# Computed mean nearest-neighbour distance, work function and layer spacing for sheets that contain tellurium

This entry gives the calculated mean nearest-neighbour distance, work function and layer spacing for 12 sheets that contain tellurium, obtained with PBE+D3(BJ) in GPAW 26.7.0.

\begin{tabular}{lrrrr}
\hline
crystal & form & mean nearest-neighbour distance (Å) & work function (eV) & layer spacing (Å) \\
\hline
WTeC & 3 layers & 2.29 & 4.30 & 7.4346 \\
CuTe & 3 layers & 2.59 & 4.34 & 6.7795 \\
ZrTe5 & 3 layers & 2.89 & 4.36 & 7.1635 \\
CeTe3 & 2 layers & 3.15 & 4.58 & 12.5117 \\
PtTe & 2 layers & 2.61 & 4.59 & 6.5485 \\
VTe2 & 4 layers & 2.67 & 4.60 & 6.4215 \\
HfTe2 & turned 180°, Te over Hf & 2.87 & 4.76 & 6.7522 \\
VTeSe & 2 layers & 2.55 & 4.78 & 6.2635 \\
ZrTiTe4 & 3 layers & 2.79 & 4.88 & 6.4882 \\
ZrTe2 & parallel, Te over a deeper Te & 2.89 & 4.88 & 6.5884 \\
TaAlTe4 & 2 layers & 2.75 & 4.96 & 6.5229 \\
NbAlTe4 & 2 layers & 2.74 & 4.99 & 6.5054 \\
\hline
\end{tabular}

In most pairs of crystals, the one with the larger work function has the smaller layer spacing. Against the trend, the layer spacing of ZrTe2 is larger than that of VTe2, 6.5884 Å against 6.4215 Å, although its work function is larger, 4.88 eV against 4.60 eV.